**Maximum zone-centre phonon frequency without LO shift and volume per atom of crystals with the fluorite structure**

In this section I turn to 16 crystals with the fluorite structure. Their maximum zone-centre phonon frequency without LO shift and volume per atom, as listed below, come from calculations with PBEsol that I carried out in Quantum ESPRESSO 7.5.

| crystal | max. phonon at Γ, no LO shift (cm⁻¹) | volume per atom (Å³) |
|---|---|---|
| ZrH2 | 1228 | 9.008 |
| SrH2 | 857 | 16.208 |
| HfO2 | 586 | 10.548 |
| TiO2 | 580 | 9.102 |
| ZrO2 | 567 | 10.825 |
| SnO2 | 520 | 10.957 |
| BeF2 | 474 | 7.701 |
| TiAl2 | 326 | 19.346 |
| SrF2 | 281 | 15.903 |
| NiCu2 | 274 | 13.008 |
| PdSi2 | 271 | 15.878 |
| CoCu2 | 260 | 13.240 |
| HgF2 | 231 | 14.214 |
| SnF2 | 228 | 16.249 |
| ZrSe2 | 155 | 22.934 |
| SrI2 | 88 | 41.060 |

On the whole, crystals with a higher maximum zone-centre phonon frequency without LO shift have a smaller volume per atom, although there are exceptions. Consider SrH2 and BeF2. The maximum zone-centre phonon frequency without LO shift is 857 cm⁻¹ for SrH2 and 474 cm⁻¹ for BeF2, so SrH2 has the higher maximum zone-centre phonon frequency without LO shift. Its volume per atom, however, is larger: 16.208 Å³, as against 7.701 Å³.

TiAl2 and HgF2 also run against the tendency: the maximum zone-centre phonon frequency without LO shift is 326 cm⁻¹ for TiAl2 and 231 cm⁻¹ for HgF2, yet the volume per atom is 19.346 Å³ for TiAl2 and 14.214 Å³ for HgF2, so the volume per atom of TiAl2 is larger. Averaged over the 3 crystals that contain strontium, the volume per atom is 24.390 Å³. For the remaining crystals the mean is 13.308 Å³. Stepping down the group in TiO2 9.102 Å³, ZrO2 10.825 Å³, HfO2 10.548 Å³ does not change the volume per atom in a uniform direction. Of the crystals in the table, SrI2 has the largest volume per atom, 41.060 Å³, and BeF2 the smallest, 7.701 Å³.